The table lists the maximum atomic spin moment and maximum gap near the Fermi level of 6 point defects in crystals that contain cadmium, calculated with SCAN in VASP. A separate method, PBEsol, was used to relax the structures first.

```
crystal	crystal structure	defect	max. spin moment of an atom (μB)	max. gap near the Fermi level (eV)
CdCO3	R-3c	25% B	0.22	2.948
MgZnCd2Se4	Cm	Bi-doped, cell of 32 atoms	0.26	1.347
Be3CdSe3S	R3m	Cd vacancy, cell of 31 atoms	0.31	2.650
MgCdS2	R3m	As-doped, cell of 28 atoms	0.29	1.484
CsCdBr3	P6_3/mmc	Sb-doped, cell of 30 atoms	0.32	3.263
Mg2ZnCdO4	Pm	Mg vacancy (site 2 of 2), +0.8% biaxial strain in the (001) plane, cell of 31 atoms	0.38	1.888
```

The maximum atomic spin moment ranges from 0.22 μB for CdCO3 with 25% B to 0.38 μB for the Mg vacancy in Mg2ZnCdO4. Across this table, maximum atomic spin moment and maximum gap near the Fermi level vary without a clear connection.